## Calculated density of states near the Fermi level and net spin moment per atom of films that contain nickel

The density of states near the Fermi level and net spin moment per atom in this table were calculated for 9 films that contain nickel with vdW-DF-cx. The calculations were run in SIESTA 5.4.2. The crystal structures had been relaxed with PBE before these calculations.

```
crystal       crystal structure    film  DOS within 0.2 eV of the Fermi level (states/eV per atom)  net moment per atom (μB)
NiPt(11-20)             WC type   5.4 Å                                                        2.0                       0.6
NiPd(100)                  Pmmn   5.4 Å                                                        2.0                       0.6
NiO(001)              rock salt   6.3 Å                                                        1.0                       0.6
Ni2Pd(11-20)              P-3m1   5.3 Å                                                        2.0                       0.6
Ni3Pt2(001)                C2/m   4.2 Å                                                        1.9                       0.7
CoNiPt(001)                P2/m  12.8 Å                                                        1.3                       1.0
FeNi3(111)           Cu3Au type   8.2 Å                                                        0.9                       1.2
FeNi(11-20)             WC type   8.8 Å                                                        1.0                       1.7
Fe3Ni2(001)                Immm  13.3 Å                                                        0.9                       1.8
```

Averaged over the 3 crystals that contain iron, the net spin moment per atom is 1.6 μB, compared with 0.7 μB for the rest. Taken as a whole, the table shows a tendency for the net spin moment per atom to be smaller in crystals whose density of states near the Fermi level is higher. For Ni3Pt2(001) (density of states near the Fermi level 1.9 states/eV per atom, net spin moment per atom 0.7 μB) and NiO(001) (density of states near the Fermi level 1.0 states/eV per atom, net spin moment per atom 0.6 μB), the tendency fails: the higher density of states near the Fermi level belongs to Ni3Pt2(001), yet its net spin moment per atom is larger.